# Calculated volume per atom and density of crystals with the spinel structure that contain oxygen

Calculations with SevenNet-l3i5 in SevenNet provided the volume per atom and density of 9 crystals with the spinel structure that contain oxygen, which are summarized in the table below. The mean atomic mass requires no calculation of the crystal. It is obtained from the formula alone.

```json
[
  {"crystal": "In2CdO4", "volume per atom (Å³)": 14.481, "mean atomic mass (u)": 58.01, "density (g/cm³)": 6.652},
  {"crystal": "ZnIn2O4", "volume per atom (Å³)": 13.284, "mean atomic mass (u)": 51.29, "density (g/cm³)": 6.411},
  {"crystal": "Zn2SnO4", "volume per atom (Å³)": 12.051, "mean atomic mass (u)": 44.78, "density (g/cm³)": 6.170},
  {"crystal": "LiTi2O4", "volume per atom (Å³)": 10.844, "mean atomic mass (u)": 23.81, "density (g/cm³)": 3.646},
  {"crystal": "ZnGa2O4", "volume per atom (Å³)": 10.807, "mean atomic mass (u)": 38.40, "density (g/cm³)": 5.901},
  {"crystal": "Zn2GeO4", "volume per atom (Å³)": 10.796, "mean atomic mass (u)": 38.20, "density (g/cm³)": 5.875},
  {"crystal": "Fe2SiO4", "volume per atom (Å³)": 10.344, "mean atomic mass (u)": 29.11, "density (g/cm³)": 4.673},
  {"crystal": "Zn2SiO4", "volume per atom (Å³)": 10.085, "mean atomic mass (u)": 31.83, "density (g/cm³)": 5.242},
  {"crystal": "Al2CoO4", "volume per atom (Å³)": 9.772, "mean atomic mass (u)": 25.27, "density (g/cm³)": 4.294}
]
```

The volume per atom ranges from 9.772 Å³ for Al2CoO4 to 14.481 Å³ for In2CdO4. The density and the volume per atom tend to rise together: a higher density usually comes with a larger volume per atom. Against this trend, Zn2SiO4 has a higher density than LiTi2O4 (5.242 g/cm³ versus 3.646 g/cm³), and still the volume per atom of Zn2SiO4 is smaller: 10.085 Å³ against 10.844 Å³. The relation used here is simple. Density is mean atomic mass in u divided by volume per atom in Å³, and the factor 1.6605 converts this to g/cm³. For Zn2SiO4 10.085 Å³, Zn2GeO4 10.796 Å³, Zn2SnO4 12.051 Å³, where a single element is exchanged for heavier members of its group, each step raises the volume per atom.